# Crystals of three elements: calculated net spin moments per atom

The net spin moments per atom of 11 crystals of three elements were determined by r2SCAN calculations in VASP and are presented below. The geometries used here were obtained from an earlier relaxation with PBE+U. The mean atomic mass is fixed by the chemical formula and therefore does not depend on the calculations.

| crystal | net moment per atom (μB) | mean atomic mass (u) |
|---|---|---|
| Tl6FeO4 (P6_3mc) | 0.364 | 122.37 |
| Cr5Tl7O12 (C2/m) | 0.625 | 78.44 |
| Cs6Co2O5 (P4_2/mnm) | 0.000 | 76.56 |
| CrAg8O6 (P6_3cm) | 0.096 | 67.40 |
| Fe3BiO6 (Cmcm) | 0.500 | 47.25 |
| CsFe2F5 (C2/c) | 0.000 | 42.45 |
| LaCo2F8 (I-42m) | 0.636 | 37.16 |
| K3VO3 (P2_13) | 0.000 | 30.89 |
| Al2Fe3O6 (Pnnm) | 0.000 | 28.86 |
| Na5Mn6O12 (P1) | 0.652 | 27.68 |
| K3VF8 (Cmcm) | 0.000 | 26.69 |

The present results reveal no clear association between mean atomic mass and net spin moment per atom.